Results for crystals of space group I4/mmm that contain platinum: formation energy and density of states near the Fermi level

Calculations with r2SCAN in VASP gave the formation energy and density of states near the Fermi level listed here for 11 crystals of space group I4/mmm that contain platinum. Unlike the other columns, the mean atomic mass was fixed by the formula alone.

```
crystal,formation energy (eV/atom),mean atomic mass (u),DOS within 0.2 eV of the Fermi level (states/eV per atom)
Pt5Ir4,0.088,193.8,1.412
V8Pt,-0.233,67.0,0.997
MgPd2Pt5,-0.357,151.6,0.952
V3Pt4,-0.470,133.3,0.880
NbPt8,-0.416,183.7,0.844
Ta8Pt,-0.210,182.5,0.672
Co4Pt5,-0.122,134.6,0.670
Nb3Pt4,-0.667,151.3,0.579
Ta3Pt4,-0.728,189.0,0.449
Mn4Pt5,-0.568,132.8,0.373
LaPt2B2C,-0.751,93.8,0.338
```

- The density of states near the Fermi level ranged from 0.338 states/eV per atom for LaPt2B2C to 1.412 states/eV per atom for Pt5Ir4.
- Where the formation energy was higher, the density of states near the Fermi level was usually higher too.
- A counterexample was Co4Pt5 compared with MgPd2Pt5. Its formation energy of -0.122 eV/atom exceeded the -0.357 eV/atom of MgPd2Pt5, but its density of states near the Fermi level of 0.670 states/eV per atom was lower than the 0.952 states/eV per atom of MgPd2Pt5.
- A further exception appeared when Ta8Pt was compared with V3Pt4. Despite the higher formation energy of Ta8Pt (-0.210 eV/atom, against -0.470 eV/atom for V3Pt4), the density of states near the Fermi level of Ta8Pt came out lower: 0.672 states/eV per atom for Ta8Pt and 0.880 states/eV per atom for V3Pt4.
- Along V3Pt4 0.880 states/eV per atom, Nb3Pt4 0.579 states/eV per atom, Ta3Pt4 0.449 states/eV per atom, with one element stepping down its group, each step lowered the density of states near the Fermi level.